### Formation energy and elastic constant C13 for a set of crystals that contain silicon

PET-OMat-S calculations in UPET give the formation energy and elastic constant C13 of the 9 crystals that contain silicon listed here.

```
crystal     structure  formation energy (eV/atom)  C13 (GPa)
SiSnC2          I-42d                        0.28      106.2
Nb5WSi4        P4/mmm                       −0.22      124.2
Si2Ge2PbC5        R3m                        0.48       35.5
HfSi3Ge2C2        R3m                        0.11      109.5
Ta2CoNiSi2        R3m                       −0.50      136.3
Ti2SiN           R-3m                       −1.14      129.3
CoPdSi4        P4/mmm                       −0.35      111.4
Ru4SiGe           P-6                       −0.11      165.1
Ir4Si3Ge           R3                       −0.46      172.8
```

Elastic constant C13 and formation energy tend to move in opposite directions, a higher elastic constant C13 mostly paired with a lower formation energy. Ru4SiGe and Ti2SiN run against this: Ru4SiGe has the higher elastic constant C13 (165.1 GPa against 129.3 GPa), yet its formation energy is higher (−0.11 eV/atom against −1.14 eV/atom). The mean formation energy is 0.29 eV/atom among the 3 crystals that contain carbon and −0.46 eV/atom among the rest. Si2Ge2PbC5 has the highest formation energy, 0.48 eV/atom, and Ti2SiN the lowest, −1.14 eV/atom.